The table below lists the density of states near the Fermi level, net spin moment per atom and work function of 7 films that contain vanadium, which I calculated with LDA in SIESTA. Before these runs, the structures had already been relaxed with PBE.

\begin{tabular}{lrrrrr}
\hline
crystal & crystal structure & film & DOS within 0.2 eV of the Fermi level (states/eV per atom) & net moment per atom (μB) & work function (eV) \\
\hline
VO2(100) & P4\_2/mnm & 4.6 Å & 0.44 & 0.33 & 5.64 \\
Nb5V2Mn3(010) & – & 11 Å, V at the surface & 1.17 & 0.13 & 4.49 \\
TaVO4(100) & Cmmm & 13.2 Å & 0.43 & 0.30 & 4.70 \\
VCoCu(100) & I4mm & 7.5 Å & 1.28 & 0.21 & 4.15 \\
VBiN2F2(010) & Cmmm & 15.1 Å & 0.60 & 0.11 & 4.98 \\
VAg3(111) & Cu3Au type & 9.5 Å & 1.00 & 0.86 & 4.57 \\
TiVO4(100) & I-4m2 & 7.5 Å & 0.46 & 0.13 & 5.00 \\
\hline
\end{tabular}

VAg3(111) had the largest net spin moment per atom in the table (0.86 μB), and VBiN2F2(010) had the smallest net spin moment per atom (0.11 μB). Across these crystals, knowing the density of states near the Fermi level told little about the net spin moment per atom.